## Net spin moment per atom and density of states near the Fermi level for a set of sheets that contain vanadium

Here are calculated values for 6 sheets that contain vanadium, covering net spin moment per atom and density of states near the Fermi level, obtained with vdW-DF-cx using SIESTA.

```
crystal          form  net moment per atom (μB)  DOS within 0.2 eV of the Fermi level (states/eV per atom)
V2FeO6   single layer                     0.488                                                       0.71
VPt2Se6  single layer                     0.128                                                       0.60
VPt2Te6  single layer                     0.180                                                       0.57
VMoSe4   single layer                     0.117                                                       0.55
VPt2S6   single layer                     0.113                                                       0.41
VSnS4        2 layers                     0.109                                                       0.38
```

Looking at the net spin moment per atom, the extremes are V2FeO6 at 0.488 μB and VSnS4 at 0.109 μB. On the whole, a higher density of states near the Fermi level goes along with a larger net spin moment per atom in this set. This does not hold for VPt2Se6 and VPt2Te6: the density of states near the Fermi level of VPt2Se6 is higher (0.60 states/eV per atom compared with 0.57 states/eV per atom), but its net spin moment per atom is smaller, 0.128 μB against 0.180 μB.